**Density of states near the Fermi level and work function of films with (001) faces**

Using GPAW 26.7.0, the density of states near the Fermi level and work function were calculated at the LDA level for 10 films with (001) faces, and the values are summarised in the following table. Structural relaxation had been performed separately, using PBE, before the properties were calculated.

| crystal | crystal structure | film | DOS within 0.2 eV of the Fermi level (states/eV per atom) | work function (eV) |
|---|---|---|---|---|
| Pt(001) | fcc | 9.9 Å | 1.88 | 6.1 |
| NbPS(001) | Immm | 18.0 Å | 0.44 | 5.4 |
| ScAg2(001) | I4/mmm | 17.9 Å | 0.66 | 4.8 |
| Ag(001) | fcc | 6.2 Å | 0.37 | 4.7 |
| HfC(001) | rock salt | 11.6 Å | 0.15 | 4.6 |
| PtSn4(001) | Ccce | 13.1 Å | 0.49 | 4.4 |
| Ta2C(001) | Fd-3m | 8.8 Å | 0.69 | 4.3 |
| TiSi2(001) | Fddd | 4.3 Å | 0.80 | 4.2 |
| ZrNi(001) | Cmcm | 10.2 Å | 0.89 | 4.2 |
| TaNb2C3(001) | I4/mmm | 20.2 Å | 0.33 | 4.1 |

Values of the density of states near the Fermi level range from 0.15 states/eV per atom for HfC(001) to 1.88 states/eV per atom for Pt(001). The density of states near the Fermi level gives no useful indication of the work function for the crystals listed here.